The values of formation energy and density in this table are calculated, not measured. They come from PBE runs in VASP for 11 crystals of space group I4/mmm that contain gallium. The mean atomic mass is given for reference. It follows from the formula alone.

| crystal | formation energy (eV/atom) | mean atomic mass (u) | density (g/cm³) |
|---|---|---|---|
| Ga2FeNi5N2 | -0.1570 | 51.68 | 7.88 |
| ZrGa8 | -0.0780 | 72.11 | 6.55 |
| YGaIn2N4 | -0.2336 | 55.54 | 7.20 |
| LaAl2Ga2 | -0.4949 | 66.46 | 5.36 |
| Ga2SeO2 | -0.8946 | 50.08 | 5.97 |
| GaPt12GeSn2 | -0.3588 | 170.05 | 17.55 |
| Ga2TeS2 | -0.0089 | 66.23 | 5.45 |
| Sc2GaInN4 | -0.7987 | 41.31 | 5.93 |
| NbGa3 | -0.3034 | 75.52 | 7.80 |
| Ga2PdPt5 | -0.4350 | 152.66 | 16.61 |
| YSc2GaN4 | -1.2816 | 38.07 | 5.24 |

Of all entries, GaPt12GeSn2 shows the highest density (17.55 g/cm³). The lowest density belongs to YSc2GaN4 (5.24 g/cm³). The density and the mean atomic mass tend to rise together. Some crystals do not follow this. Compare Ga2FeNi5N2 with ZrGa8. The density of Ga2FeNi5N2 is higher, at 7.88 g/cm³ versus 6.55 g/cm³. Its mean atomic mass, at 51.68 u versus 72.11 u, is lower all the same. ZrGa8 has heavier atoms, yet it is less dense than Ga2FeNi5N2. Its atoms take up more room, 18.3 Å³ per atom against 10.9 Å³. Density is mean atomic mass over volume per atom, so this accounts for the difference.

Whether each of these crystals can be made is not shown by the calculations. Some are known only in theory.